Below you will find defect formation energy, maximum shift of a host atom, outward shift of the neighbours and density of states near the Fermi level of 8 point defects in crystals that contain nickel. The numbers come from PBE calculations run in VASP 6.6.1.

| crystal | crystal structure | defect | defect formation energy (eV) | max. shift of a host atom (Å) | mean outward shift of neighbours (Å) | DOS within 0.4 eV of the Fermi level (states/eV per atom) |
|---|---|---|---|---|---|---|
| FeCoNi | I4mm | Ni vacancy, cell of 26 atoms | 1.9 | 0.06 | −0.026 | 1.109 |
| Ni3Sn | P6_3/mmc | Ni vacancy, cell of 23 atoms | 0.8 | 0.08 | −0.015 | 0.828 |
| ScNi2Si2 | I4/mmm | Si-on-Ni antisite, cell of 25 atoms | 1.2 | 0.12 | 0.122 | 0.519 |
| Al6Co2Ni3Ir | I4/mmm | Al-on-Ni antisite (14-fold site), cell of 24 atoms | 1.4 | 0.10 | 0.046 | 0.501 |
| Ni2Si | antifluorite | Si vacancy, cell of 23 atoms | 1.4 | 0.06 | −0.063 | 0.442 |
| BeAl2Ni3 | Cmmm | Al-on-Ni antisite (12-fold site), cell of 24 atoms | 1.2 | 0.24 | 0.053 | 0.394 |
| Al4Ni2AgRu | R-3m | Ru-on-Ni antisite, cell of 32 atoms | −0.2 | 0.04 | 0.004 | 0.344 |
| CoNi3Si8 | Pm-3m | Si-on-Ni antisite, cell of 24 atoms | 3.1 | 0.08 | 0.083 | 0.280 |

Sorting by outward shift of the neighbours mostly sorts by maximum shift of a host atom as well: crystals with a larger outward shift of the neighbours generally show a larger maximum shift of a host atom. Compare the Ru-on-Ni antisite in Al4Ni2AgRu with the Ni vacancy in FeCoNi: the Ru-on-Ni antisite in Al4Ni2AgRu has the larger outward shift of the neighbours, 0.004 Å against −0.026 Å, and still its maximum shift of a host atom is smaller, 0.04 Å against 0.06 Å. Of all the crystals listed, the Si-on-Ni antisite in ScNi2Si2 has the largest outward shift of the neighbours (0.122 Å) and the Si vacancy in Ni2Si the smallest (−0.063 Å).